This table summarises the ionisation energy and band gap of 12 films that contain magnesium. The values are not measured but were calculated with HSEsol in VASP 6.6.1. The structures used here are those obtained from a previous relaxation with PBEsol.

| crystal | crystal structure | film | ionisation energy (eV) | band gap (eV) |
|---|---|---|---|---|
| Mg2Si2SO5(100) | – | 12 Å, S at the surface | 6.66 | 3.682 |
| Mg2Pt3O8(0001) | R-3m | 14.5 Å | 8.18 | 2.989 |
| MgZn2S3(11-20) | R3m | 5.8 Å | 6.93 | 4.016 |
| MgZnTe2(11-20) | R3m | 8.8 Å | 6.11 | 2.916 |
| MgHgTeSe(11-20) | P3m1 | 4.4 Å | 6.41 | 2.868 |
| MgZnNF(11-20) | P-6m2 | 5.3 Å | 5.33 | 2.433 |
| MgGeO3(0001) | R-3 | 18.3 Å | 7.15 | 5.532 |
| Mg4Sb2O(001) | I4/mmm | 21.6 Å | 4.62 | 0.261 |
| Mg3P2(11-20) | P-3m1 | 10.3 Å | 4.79 | 1.465 |
| MgSiAs2(110) | I-42d | 10.5 Å | 5.70 | 1.542 |
| MgFeF4(100) | Cmmm | 10.0 Å | 6.00 | 2.249 |
| Mg2Si2SeO5(100) | – | 12 Å, Se at the surface | 4.64 | 1.803 |

The band gap is largest for MgGeO3(0001), at 5.532 eV, and smallest for Mg4Sb2O(001), at 0.261 eV. Crystals with a larger band gap tend, on the whole, to have a higher ionisation energy as well. MgZn2S3(11-20) departs from this tendency. Its band gap is larger than that of Mg2Pt3O8(0001) (4.016 eV against 2.989 eV), yet its ionisation energy is lower (6.93 eV against 8.18 eV).